# Films with (110) faces: ionisation energy, minimum direct gap and electron affinity

Below are HSE06@PBE results for 9 films with (110) faces. The calculations were run in GPAW and give the ionisation energy, minimum direct gap and electron affinity of each crystal. The crystal structures were relaxed beforehand with PBEsol.

| crystal | crystal structure | film | ionisation energy (eV) | minimum direct gap (eV) | electron affinity (eV) |
|---|---|---|---|---|---|
| SiC(110) | zinc blende | 9.2 Å, H-capped | 5.721 | 2.984 | 2.74 |
| GeO2(110) | rutile | 15.7 Å | 9.168 | 3.184 | 6.01 |
| MgSiP2(110) | I-42d | 4.1 Å | 6.034 | 2.322 | 4.01 |
| CsBrF(110) | I4/mmm | 12.1 Å | 6.599 | 3.930 | 2.70 |
| SrCaF4(110) | – | 8 Å, Ca at the surface | 8.671 | 7.652 | 1.02 |
| CsF(110) | rock salt | 8.4 Å | 6.845 | 6.187 | 0.66 |
| Zn3TeSe2(110) | – | 12 Å, Te at the surface | 5.582 | 2.270 | 3.31 |
| HgS(110) | – | 12 Å, S at the surface | 6.093 | 1.147 | 4.95 |
| InAlSb2(110) | I-42d | 4.5 Å | 5.253 | 1.924 | 3.46 |

The ionisation energy of GeO2(110) is the highest in this set, at 9.168 eV. At the other end, InAlSb2(110) has an ionisation energy of 5.253 eV. Sorting by ionisation energy roughly sorts the crystals by minimum direct gap as well. Where the ionisation energy is higher, the minimum direct gap is usually larger. The trend does not hold for GeO2(110) and CsF(110). GeO2(110) has a higher ionisation energy than CsF(110) (9.168 eV and 6.845 eV). Its minimum direct gap of 3.184 eV is still smaller than the 6.187 eV of CsF(110).